With CHGNet 0.3.0 in the chgnet package, the mean nearest-neighbour distance and density were calculated for 8 crystals that contain platinum. The table collects the results. The mean atomic mass is not a result of the calculations. It follows directly from the chemical formula.

| crystal | mean nearest-neighbour distance (Å) | density (g/cm³) | mean atomic mass (u) |
|---|---|---|---|
| PtW (Pmma) | 2.72 | 20.2 | 189.46 |
| CsRbPtI6 (F-43m) | 3.02 | 5.0 | 130.54 |
| VNiPt (Imm2) | 2.58 | 12.8 | 101.57 |
| VPtSi (P6_3/mmc) | 2.53 | 10.8 | 91.37 |
| FeNi9Pt2 (P4/mmm) | 2.52 | 11.5 | 81.19 |
| Al2CoPt (P4/mmm) | 2.54 | 9.7 | 76.99 |
| TiAl2Pt (Heusler) | 2.68 | 8.3 | 74.23 |
| Rb4PdPtC4 (C2/m) | 2.17 | 4.2 | 69.14 |

The largest mean nearest-neighbour distance in the table belongs to CsRbPtI6, at 3.02 Å, and the smallest to Rb4PdPtC4, at 2.17 Å. Crystals with a larger mean nearest-neighbour distance mostly have a higher mean atomic mass as well, though the rule does not hold for every pair. Against this tendency, TiAl2Pt has a larger mean nearest-neighbour distance than VPtSi (2.68 Å against 2.53 Å) but a lower mean atomic mass (74.23 u against 91.37 u).